**Minimum direct gaps of crystals of space group I-4m2**

For 8 crystals of space group I-4m2, the table gives the minimum direct gaps. These values come from calculations with HSEsol, carried out in VASP 6.6.1. The crystal structures were relaxed beforehand with r2SCAN. Unlike the other columns, the mean atomic mass needs no calculation beyond the chemical formula.

```
crystal	mean atomic mass (u)	minimum direct gap (eV)
Mg4CdO5	29.0	3.26
ScNbSi2O8	26.8	4.66
Cd5TeSe2S2	91.2	1.24
AlIn2Sb2As	95.8	0.65
Al5As2P3	37.8	2.19
Zn5SeS4	53.4	2.94
YNbSi2O8	30.5	4.31
LaNbSi2O8	34.7	3.88
```

There is an inverse tendency here: a larger minimum direct gap usually comes with a lower mean atomic mass. Zn5SeS4 does not fit this tendency: its minimum direct gap is larger than that of Al5As2P3 (2.94 eV against 2.19 eV), yet its mean atomic mass is higher (53.4 u against 37.8 u). The minimum direct gap spans from 0.65 eV for AlIn2Sb2As up to 4.66 eV for ScNbSi2O8.